Calculated bulk modulus, elastic constant C44 and shear modulus for crystals that contain gallium

For 11 crystals that contain gallium, we calculated the bulk modulus, elastic constant C44 and shear modulus with vdW-DF-cx, using SIESTA 5.4.2, and collect the results here.

```
crystal       structure  bulk modulus (GPa)  C44 (GPa)  shear modulus (GPa)
GaN            wurtzite              185.46      92.73               105.58
Ga4AsN3           P-43m              118.83      88.63                66.44
ScGa3        Cu3Au type               81.49      41.38                42.47
GaAs        zinc blende               65.56      50.91                39.96
AlGa2As3          I-4m2               66.81      50.84                39.91
Ga4SbN3           P-43m              107.13      47.13                39.24
AlGa2Sb3          I-4m2               51.11      36.81                29.17
Sc2GaInSe6           R3               68.48      22.01                22.00
GaInS2            P-6m2               35.34      12.31                19.97
GaInS2           P6_3mc               34.10      11.60                19.43
GaInS2              R3m               32.27      12.07                19.30
```

Of all entries, GaN has the highest elastic constant C44, at 92.73 GPa, and GaInS2 (P6_3mc) the lowest, at 11.60 GPa. Looking across the table, elastic constant C44 and shear modulus mostly move together, a higher elastic constant C44 usually meaning a higher shear modulus.

Compare AlGa2As3 and ScGa3: AlGa2As3 has the higher elastic constant C44, 50.84 GPa against 41.38 GPa, yet its shear modulus of 39.91 GPa is lower than the 42.47 GPa found for ScGa3. The 3 crystals that contain nitrogen have a mean elastic constant C44 of 76.16 GPa, the others 29.74 GPa.